The table collects the calculated band gap and effective electron mass of 6 crystals that contain chlorine, obtained with AM05 as implemented in VASP 6.6.1. Band gaps calculated with AM05 are usually smaller than measured ones.

```
crystal            band gap (eV)  electron mass (mₑ)
BaClF (P4/nmm)             5.406               0.555
Sr2H2BrCl (P4mm)           3.835               0.550
Cs4Sn4Br5Cl7 (Pm)          2.562               0.880
AgHgSCl (Pmma)             1.323               0.375
CuAgCl2 (R3m)              0.413               0.210
Sc3C2Cl (P-3m1)            0.394               0.315
```

Values of the band gap range from 0.394 eV for Sc3C2Cl to 5.406 eV for BaClF. A broad positive relation between effective electron mass and band gap is seen: the crystals with a larger effective electron mass mostly show a larger band gap. One deviation is seen for Cs4Sn4Br5Cl7 compared with BaClF: the effective electron mass is larger for Cs4Sn4Br5Cl7 (0.880 mₑ) than for BaClF (0.555 mₑ), whereas the band gap of Cs4Sn4Br5Cl7 (2.562 eV) is smaller than that of BaClF (5.406 eV).